### Crystals of space group Pmc2_1 that contain silicon: calculated density of states near the Fermi level, volume per atom and lattice parameter c

We calculated the density of states near the Fermi level, volume per atom and lattice parameter c of 7 crystals of space group Pmc2_1 that contain silicon with LDA as implemented in VASP 6.6.1, and the table that follows reports the values obtained.

```
crystal   DOS within 0.2 eV of the Fermi level (states/eV per atom)  volume per atom (Å³)  c (Å)
ZrTiSi2                                                         0.3                  15.7  6.699
PdPtSi2                                                         0.2                  14.6  5.521
NiPdSiGe                                                        0.2                  13.6  5.379
NiIrSiGe                                                        0.3                  13.5  5.371
NiPtSi2                                                         0.2                  13.1  5.339
CoNiSiGe                                                        0.4                  12.0  5.192
Ni2SiGe                                                         0.3                  12.2  5.138
```

Within the table, ZrTiSi2 has the largest volume per atom, at 15.7 Å³, while CoNiSiGe has the smallest, at 12.0 Å³. A general tendency emerges from the data, in that a larger volume per atom is usually found in crystals with a larger lattice parameter c. Not all crystals follow the trend, as CoNiSiGe and Ni2SiGe show. The lattice parameter c is larger for CoNiSiGe (5.192 Å versus 5.138 Å), but the volume per atom of CoNiSiGe, 12.0 Å³, is smaller than that of Ni2SiGe, 12.2 Å³. Averaged over the 4 crystals that contain germanium, the volume per atom comes to 12.8 Å³, compared with 14.5 Å³ for the others.